Properties of elemental crystals: density, volume per atom, density of states near the Fermi level and Fermi velocity

The table below gives the density, volume per atom, density of states near the Fermi level and Fermi velocity of 6 elemental crystals, all calculated with rVV10 in the unnamed code.

```
crystal  structure  density (g/cm³)  volume per atom (Å³)  DOS within 0.2 eV of the Fermi level (states/eV per atom)  mean Fermi velocity (×10⁵ m/s)
Y              fcc             4.58                 32.20                                                        1.6                            3.45
La             fcc             6.19                 37.25                                                        2.0                            4.03
Te           Pm-3m             6.26                 33.86                                                        0.6                           15.31
Ac             fcc             8.21                 45.91                                                        1.9                            3.92
Sc             fcc             3.07                 24.29                                                        1.9                            2.66
S         P4_2/mnm             2.28                 23.35                                                        0.6                            4.94
```

The volume per atom ranges from 23.35 Å³ for S to 45.91 Å³ for Ac. On the whole, the volume per atom is larger where the density is higher. One exception is Te: its density of 6.26 g/cm³ is higher than the 6.19 g/cm³ of La, but its volume per atom, 33.86 Å³, is smaller than that of La, 37.25 Å³. The density of a crystal equals its mean atomic mass over its volume per atom. Taking the mass in u and the volume in Å³, the result is converted to g/cm³ by multiplying by 1.6605.